Minimum direct gaps, calculated with PBE0@PBE in GPAW, for 8 crystals that contain selenium. Values are below. Note on geometry. Relaxed earlier with r2SCAN, a different method. The mean atomic mass column comes from the formula, not from the calculations.

| crystal | minimum direct gap (eV) | mean atomic mass (u) |
|---|---|---|
| Rb2Se (antifluorite) | 3.690 | 83 |
| Sn6Pb2Te2Se5S (Pm) | 1.895 | 113 |
| Zn5SeS4 (Imm2) | 3.647 | 53 |
| Zn3Pb3Te5Se (P3m1) | 1.757 | 128 |
| Cd3TeSe2 (P3m1) | 1.504 | 104 |
| GeSnSeS (R3m) | 0.863 | 76 |
| Mg2Pb2Te3Se (Fmm2) | 2.382 | 116 |
| Pb3Te2Se (P-3m1) | 1.544 | 159 |

Sorting by mean atomic mass says little about minimum direct gap here. The 5 crystals that contain tellurium average 1.816 eV in minimum direct gap. The others average 2.733 eV.